Computed maximum gap near the Fermi level and maximum atomic spin moment of some tin-doped crystals

The table collects calculated maximum gap near the Fermi level and maximum atomic spin moment for 9 tin-doped crystals. The method was PBE, and the program Quantum ESPRESSO 7.5.

| crystal | crystal structure | defect | max. gap near the Fermi level (eV) | max. spin moment of an atom (μB) |
|---|---|---|---|---|
| LiPF6 | R-3 | Sn-doped, +3% biaxial strain in the (0001) plane, cell of 32 atoms | 6.13 | 0.08 |
| Li2TaNbO6 | R3 | Sn-doped, cell of 40 atoms | 3.46 | 0.10 |
| Li2NbAsO6 | R3 | Sn-doped, cell of 40 atoms | 2.76 | 0.13 |
| ScGaO3 | R-3 | Sn-doped, cell of 40 atoms | 2.53 | 0.15 |
| LuAl2GaO6 | R3 | Sn-doped, cell of 40 atoms | 2.52 | 0.14 |
| VInB2O6 | R-3 | Sn-doped, cell of 40 atoms | 2.49 | 1.78 |
| ScBiO3 | R3c | Sn-doped, cell of 30 atoms | 2.37 | 0.13 |
| Na3CoO3 | I-43m | Sn-doped, cell of 28 atoms | 0.69 | 2.54 |
| GaFeSb2O6 | R3 | Sn-doped, cell of 30 atoms | 0.29 | 3.63 |

As a rule, though not always, the crystals whose maximum atomic spin moment is larger are those whose maximum gap near the Fermi level is smaller. The tendency has exceptions. One is Sn-doped ScGaO3, which has a larger maximum atomic spin moment than Sn-doped ScBiO3 (0.15 μB against 0.13 μB) but a maximum gap near the Fermi level of 2.53 eV, larger than the 2.37 eV of Sn-doped ScBiO3. Among the crystals listed, 3 contain lithium. Their maximum gap near the Fermi level averages 4.12 eV, compared with 1.81 eV for the others.